## Computed volume per atom, density and minimum direct gap of crystals that contain oxygen

Using VASP and rMS-RPBEl, we determined the volume per atom, density and minimum direct gap of 20 crystals that contain oxygen. The table summarizes these results. Values of the mean atomic mass were taken from the formula of each crystal rather than from the calculations.

| crystal | structure | volume per atom (Å³) | density (g/cm³) | minimum direct gap (eV) | mean atomic mass (u) |
|---|---|---|---|---|---|
| MgGeO3 | Cmcm | 9.4 | 5.1 | 3.0 | 29 |
| ZrO2 | P2_1/c | 12.1 | 5.7 | 4.0 | 41 |
| ZrO2 | P4_2/nmc | 11.6 | 5.9 | 4.5 | 41 |
| BaWO4 | I4_1/a | 17.8 | 6.0 | 4.9 | 64 |
| TeO3 | R-3c | 12.2 | 6.0 | 1.4 | 44 |
| Ba2SiO4 | I4/mmm | 14.4 | 6.0 | 3.8 | 52 |
| MgBi2O6 | C2/m | 14.5 | 6.9 | 0.3 | 60 |
| InAgO2 | R-3m | 15.2 | 6.9 | 1.1 | 64 |
| BaSnO3 | cubic perovskite | 14.5 | 7.0 | 1.3 | 61 |
| PbTiO3 | P4mm | 14.0 | 7.2 | 3.0 | 61 |
| Ba2BiSbO6 | R-3 | 16.2 | 7.2 | 2.7 | 70 |
| Ba2BiAsO6 | Fm-3m | 15.0 | 7.3 | 2.4 | 65 |
| PbZrO3 | R3m | 15.1 | 7.6 | 3.3 | 69 |
| HfGeO4 | Cmmm | 11.2 | 7.8 | 1.9 | 53 |
| PbTiO3 | R3m | 12.8 | 7.9 | 2.5 | 61 |
| SnPbO3 | R3m | 14.3 | 8.7 | 2.2 | 75 |
| SnPbO3 | I4/mcm | 13.9 | 9.0 | 2.1 | 75 |
| SiPbO3 | cubic perovskite | 10.4 | 9.0 | 3.4 | 57 |
| TaAlPb2O6 | P4/mmm | 12.5 | 9.6 | 1.7 | 72 |
| HfPbO3 | R3m | 14.5 | 9.9 | 3.2 | 87 |

The highest density in the table was found for HfPbO3, at 9.9 g/cm³, and the lowest for MgGeO3, at 5.1 g/cm³. Across the table, the density and the mean atomic mass mostly increased together. The comparison of SiPbO3 with Ba2BiSbO6 ran counter to this: a density of 9.0 g/cm³ against 7.2 g/cm³ came with a mean atomic mass of 57 u against 70 u, so the mean atomic mass of SiPbO3 was lower. Ba2BiSbO6 had heavier atoms than SiPbO3 but was nevertheless less dense. The reason was the volume per atom, which was 16.2 Å³ for Ba2BiSbO6 and 10.4 Å³ for SiPbO3. Density being mean atomic mass over volume per atom, the larger volume outweighed the heavier atoms. The mean density was 8.6 g/cm³ among the 8 crystals that contain lead and 6.5 g/cm³ among the others.